## Table: formation energy and elastic constant C13 for crystals of space group P-4m2

The table below gives the formation energy and elastic constant C13 of 7 crystals of space group P-4m2, all calculated with MACE-MPA-0+D3(BJ) in MACE. Calculations of this kind do not show whether all of these crystals can be made, and some of them exist only on paper.

| crystal | formation energy (eV/atom) | C13 (GPa) |
|---|---|---|
| Hf4Ti2SiGeO16 | −3.26 | 145.0 |
| NbGaO4 | −2.35 | 83.2 |
| YScN2 | −1.64 | 116.0 |
| LiInSe2 | −0.88 | 30.2 |
| Al3BP2N2 | −0.84 | 107.4 |
| KTiCuN2 | −0.61 | 37.8 |
| NaTiCuN2 | −0.58 | 25.8 |

In most cases, the crystal with the higher formation energy has the lower elastic constant C13. Compare YScN2 with NbGaO4: formation energy −1.64 eV/atom against −2.35 eV/atom, elastic constant C13 116.0 GPa against 83.2 GPa. The formation energy of YScN2 is higher, and still its elastic constant C13 is higher.